## Computed formation energy, density and mean nearest-neighbour distance for crystals of two elements

We calculated the formation energy, density and mean nearest-neighbour distance of 13 crystals of two elements using PBEsol as implemented in VASP. The table below collects the values. The average atomic mass came from the formula alone, not from the calculations.

```
crystal,structure,formation energy (eV/atom),mean atomic mass (u),density (g/cm³),mean nearest-neighbour distance (Å)
TaW5,Cmmm,-0.04,183.4,19.052,2.725
HfMo,WC type,0.36,137.2,12.360,2.777
W2N,I4_1/amd,-0.22,127.2,17.688,2.101
Cu3Pt2,R-3m,-0.05,116.2,14.732,2.551
AlTl,Cmmm,0.28,115.7,8.288,3.053
TiTa,P-3m1,0.16,114.4,10.936,2.850
WSe3,C2/m,-0.07,105.2,7.767,2.467
Zr5Sn4,P6_3/mcm,-0.69,103.4,7.931,2.898
Zr2Pd,I4/mmm,-0.49,96.3,8.233,2.871
Sn5C3,P-43m,0.95,78.7,6.522,2.321
OsO2,rutile,-0.97,74.1,11.562,1.953
FeNi2,I4/mmm,-0.04,57.7,9.017,2.464
Si7Sn,Cm,0.08,39.4,3.033,2.378
```

Where the mean atomic mass was higher, the density was usually higher too. The tendency did not hold for WSe3 and OsO2. Although WSe3 had the higher mean atomic mass, 105.2 u against 74.1 u, its density was lower (7.767 g/cm³ against 11.562 g/cm³). WSe3 was less dense than OsO2 even though its atoms were heavier. The reason was space: each atom took up 22.49 Å³, against 10.64 Å³ in OsO2. Since density is the mean atomic mass divided by the volume per atom, the extra room more than offset the extra mass. Among the 3 crystals that contain tin, the density averaged 5.829 g/cm³, against 11.963 g/cm³ among the rest.